**Point defects in crystals that contain carbon: outward shift of the neighbours and defect formation energy**

This table holds outward shift of the neighbours and defect formation energy for 10 point defects in crystals that contain carbon. The values come from r2SCAN calculations run in VASP 6.6.1.

\begin{tabular}{lrrrr}
\hline
crystal & crystal structure & defect & mean outward shift of neighbours (Å) & defect formation energy (eV) \\
\hline
NbAlWC & P-6m2 & Nb-on-W antisite, cell of 32 atoms & 0.02 & -1.35 \\
Hf4TaC5 & I4/m & Ta-on-Hf antisite, cell of 30 atoms & -0.04 & 0.84 \\
HfTa2C3 & I4/mmm & Ta-on-Hf antisite, cell of 30 atoms & -0.03 & 0.87 \\
NbSi3C4 & R3m & C vacancy (site 2 of 4), cell of 31 atoms & -0.13 & 1.01 \\
Re2C & P6\_3/mmc & C vacancy, cell of 23 atoms & -0.01 & 1.76 \\
TiC & P6\_3/mmc & C vacancy, cell of 31 atoms & 0.06 & 1.96 \\
SiGe2C3 & Cm & C vacancy (site 1 of 3), cell of 35 atoms & 0.21 & 2.03 \\
Hf5CN4 & R-3m & Hf vacancy (site 1 of 3), cell of 29 atoms & 0.12 & 2.11 \\
Si4SnC5 & R3m & Sn-on-Si antisite (site 1 of 4), cell of 40 atoms & 0.18 & 2.60 \\
TaNbC2 & R-3m & Ta vacancy, cell of 27 atoms & 0.06 & 3.90 \\
\hline
\end{tabular}

Crystals with a larger outward shift of the neighbours mostly have a higher defect formation energy as well. The Nb-on-W antisite in NbAlWC and the C vacancy in NbSi3C4 go against this. The outward shift of the neighbours is 0.02 Å for the Nb-on-W antisite in NbAlWC and -0.13 Å for the C vacancy in NbSi3C4, while the defect formation energy is -1.35 eV for the Nb-on-W antisite in NbAlWC and 1.01 eV for the C vacancy in NbSi3C4, so the Nb-on-W antisite in NbAlWC has the lower defect formation energy despite its larger outward shift of the neighbours. Of all entries, the C vacancy in SiGe2C3 has the largest outward shift of the neighbours (0.21 Å) and the C vacancy in NbSi3C4 the smallest outward shift of the neighbours (-0.13 Å).